# Table of lattice parameter a, shear modulus, elastic constant C12 and formation energy for crystals with the rock-salt structure

Listed are 8 crystals with the rock-salt structure with their lattice parameter a, shear modulus, elastic constant C12 and formation energy, all calculated with SCAN as implemented in GPAW 26.7.0.

```
crystal	a (Å)	shear modulus (GPa)	C12 (GPa)	formation energy (eV/atom)
LiF	4.0118	58.6	46.76	-3.1490
LiCl	5.1114	25.1	22.40	-2.0998
LiBr	5.4810	19.2	17.71	-1.8418
LiI	6.0209	14.3	14.08	-1.4931
LiH	4.0177	43.3	12.93	-0.4765
GeS	5.3842	53.2	11.63	-0.2285
GeSe	5.6028	47.1	7.41	-0.1699
GeTe	5.9267	45.4	-4.03	-0.0374
```

The order by elastic constant C12 is the exact reverse of the order by formation energy, without exception. Averaged over the 3 crystals that contain germanium, the elastic constant C12 is 5.00 GPa, compared with 22.78 GPa for the rest.